### Table of crystals that contain tellurium with their formation energy, band gap, density and mean nearest-neighbour distance

Each row of the table belongs to one of 20 crystals that contain tellurium and shows its formation energy, band gap, density and mean nearest-neighbour distance, as the unnamed code calculates them with r2SCAN.

| crystal | structure | formation energy (eV/atom) | band gap (eV) | density (g/cm³) | mean nearest-neighbour distance (Å) |
|---|---|---|---|---|---|
| TaRe3Te4S4 | R3m | −0.55 | 0.00 | 8.5 | 2.4979 |
| Hg3Te2Se | P3m1 | −0.20 | 0.00 | 7.7 | 2.7603 |
| CdPbTeSe | R3m | −0.54 | 0.36 | 7.6 | 2.9853 |
| FeTe | NiAs type | 0.11 | 0.00 | 7.6 | 2.6571 |
| ZrTe | WC type | −1.05 | 0.00 | 7.5 | 2.9273 |
| GaAuTeSe | I2_12_12_1 | −0.31 | 0.00 | 7.2 | 2.5569 |
| In5AgTe3 | P-62m | −0.03 | 0.00 | 6.5 | 3.0776 |
| TiCu2HgTe4 | I-42m | −0.31 | 0.17 | 6.4 | 2.6235 |
| ZnHgSnTe3 | Imm2 | −0.19 | 0.37 | 5.9 | 2.8017 |
| CdAg2SiTe4 | I-42m | −0.22 | 0.64 | 5.7 | 2.6424 |
| Y2Sc4As3Te3 | P-1 | −1.60 | 0.00 | 5.5 | 2.8002 |
| Zn4CdTeSe4 | Imm2 | −0.75 | 1.15 | 5.4 | 2.5030 |
| MgAg2SnTe4 | I-42m | −0.38 | 0.40 | 5.4 | 2.7894 |
| TiZnTeC | R3m | 0.16 | 0.18 | 5.3 | 2.1281 |
| Mg2GaAgTe4 | I-42m | −0.69 | 1.73 | 4.7 | 2.6986 |
| Ge4TeSe2S5 | Cm | −0.16 | 0.00 | 4.7 | 2.4593 |
| Li2CdSiTe4 | I-42m | −0.63 | 1.65 | 4.5 | 2.6203 |
| MgZnTeSe | Cc | −0.96 | 2.37 | 4.5 | 2.5468 |
| Mg4TeSe3 | Pm-3m | −1.30 | 1.85 | 4.3 | 2.8038 |
| K3NaTe2O8 | P-3m1 | −1.51 | 3.30 | 3.6 | 2.0337 |

When we move to crystals whose band gap is larger, the density mostly becomes lower. Compare CdPbTeSe with Y2Sc4As3Te3: the band gap is 0.36 eV for CdPbTeSe and 0.00 eV for Y2Sc4As3Te3, while the density is 7.6 g/cm³ and 5.5 g/cm³. So the crystal with the larger band gap here has the higher density. Splitting the table, we find a mean band gap of 1.59 eV for the 4 crystals that contain magnesium and of 0.49 eV for all others.